## Table of densities for crystals that contain titanium

This table holds densities for 15 crystals that contain titanium. The values come from PBE calculations run in VASP 6.6.1. The mean atomic mass is fixed by the chemical formula rather than computed.

| crystal | structure | density (g/cm³) | mean atomic mass (u) |
|---|---|---|---|
| Ca3Ti | P4/mmm | 2.08 | 42 |
| TiBe2 | fluorite | 2.59 | 22 |
| Li2TiO2 | I4/mmm | 3.84 | 19 |
| Ti3H2 | Pm-3m | 4.01 | 29 |
| Mg2Ti3O3 | P4/mmm | 4.02 | 30 |
| Ti3Al3Cu2 | P4/mmm | 4.86 | 44 |
| Ti2BN3 | P-3m1 | 4.95 | 25 |
| TiMoSe3 | cubic perovskite | 5.26 | 76 |
| Ti3Sb2Se3 | P-3m1 | 5.59 | 78 |
| Ti4Mo | I4/m | 5.65 | 57 |
| BaTiO3 | Cm | 5.72 | 47 |
| Zr2Ti | cubic Laves | 5.77 | 77 |
| Ti2In | P4/mmm | 5.90 | 70 |
| Zr3TiC4 | Pmmm | 6.19 | 46 |
| Zr3TiN4 | Pm-3m | 6.75 | 47 |

The density ranges from 2.08 g/cm³ for Ca3Ti up to 6.75 g/cm³ for Zr3TiN4. There is a tendency for the mean atomic mass to be higher in crystals whose density is higher. Zr3TiN4 and Ti3Sb2Se3 go against this. The density is 6.75 g/cm³ for Zr3TiN4 and 5.59 g/cm³ for Ti3Sb2Se3, while the mean atomic mass is 47 u for Zr3TiN4 and 78 u for Ti3Sb2Se3, so Zr3TiN4 has the lower mean atomic mass despite its higher density. Ti3Sb2Se3 is less dense than Zr3TiN4 even though its atoms are heavier. The reason is that they take up more room, 23.16 Å³ per atom against 11.61 Å³. For the 3 crystals that contain zirconium, the mean density is 6.24 g/cm³. For all other crystals it is 4.54 g/cm³.